## Crystals that contain tin compared by densities of states near the Fermi level

We ran PBEsol+D3 calculations in GPAW for 8 crystals that contain tin, and the table gives their densities of states near the Fermi level. Structural relaxation was done beforehand, with PBEsol. The mean atomic mass needs no calculation, since the formula already fixes it.

\begin{tabular}{lrr}
\hline
crystal & DOS within 0.2 eV of the Fermi level (states/eV per atom) & mean atomic mass (u) \\
\hline
K4SnP2 (R-3m) & 0.83 & 48.1 \\
Cu3Sn (P-6m2) & 0.42 & 77.3 \\
CuAuSn2 (P-3m1) & 0.32 & 124.5 \\
AlCu6Sn (Pmm2) & 0.28 & 65.9 \\
Cu3Ag3Sn2 (Pmm2) & 0.26 & 94.0 \\
SnP (I4mm) & 0.25 & 74.8 \\
Li2AgSn2 (I4\_1/amd) & 0.25 & 71.8 \\
GeSn2C (Pmn2\_1) & 0.09 & 80.5 \\
\hline
\end{tabular}

K4SnP2 tops the table in density of states near the Fermi level with 0.83 states/eV per atom, while GeSn2C comes last with 0.09 states/eV per atom. In this table, the mean atomic mass and the density of states near the Fermi level are not related in any clear way.